Degree of spin polarisation near the Fermi level, maximum atomic spin moment and density of states near the Fermi level of crystals that contain vanadium

This data set holds 10 crystals that contain vanadium with their degree of spin polarisation near the Fermi level, maximum atomic spin moment and density of states near the Fermi level, all calculated with vdW-DF-C09 using SIESTA. The structures used here had first been relaxed with PBE. These calculations did not show whether all of these crystals can be made, and some of them exist only on paper.

\begin{tabular}{lrrrr}
\hline
crystal & structure & degree of spin polarisation (\%) & max. spin moment of an atom (μB) & DOS within 0.2 eV of the Fermi level (states/eV per atom) \\
\hline
VPtSi & P-62m & 18.74 & 1.067 & 0.7 \\
HfV2O6 & C222 & 90.55 & 0.919 & 0.3 \\
VNiSi & P-62m & 19.62 & 0.527 & 1.0 \\
V2In2S3O3 & C2 & 82.31 & 1.776 & 0.4 \\
VPdSi & P-62m & 26.76 & 1.088 & 0.8 \\
NaLaVO4 & I4mm & 86.34 & 0.663 & 0.5 \\
VRuSi & P-62m & 18.47 & 0.584 & 1.1 \\
NbVO4 & Cmmm & 83.81 & 1.562 & 0.6 \\
VIrSi & P-62m & 31.61 & 1.154 & 0.9 \\
Sr2VSbO6 & Pm & 72.34 & 0.655 & 0.2 \\
\hline
\end{tabular}

HfV2O6 came out with the highest degree of spin polarisation near the Fermi level (90.55 %), while VRuSi had the lowest (18.47 %). In most pairs of crystals, the one with the higher density of states near the Fermi level had the lower degree of spin polarisation near the Fermi level. Not every pair followed it. NaLaVO4 had a higher density of states near the Fermi level than Sr2VSbO6 (0.5 states/eV per atom against 0.2 states/eV per atom), but a degree of spin polarisation near the Fermi level of 86.34 %, which was higher than the 72.34 % of Sr2VSbO6. Along VNiSi 19.62 %, VPdSi 26.76 %, VPtSi 18.74 %, one element moved down its group while the others stayed the same, and the degree of spin polarisation near the Fermi level did not move steadily either way. The 5 crystals that contain oxygen averaged 83.07 % in degree of spin polarisation near the Fermi level, while all other crystals averaged 23.04 %.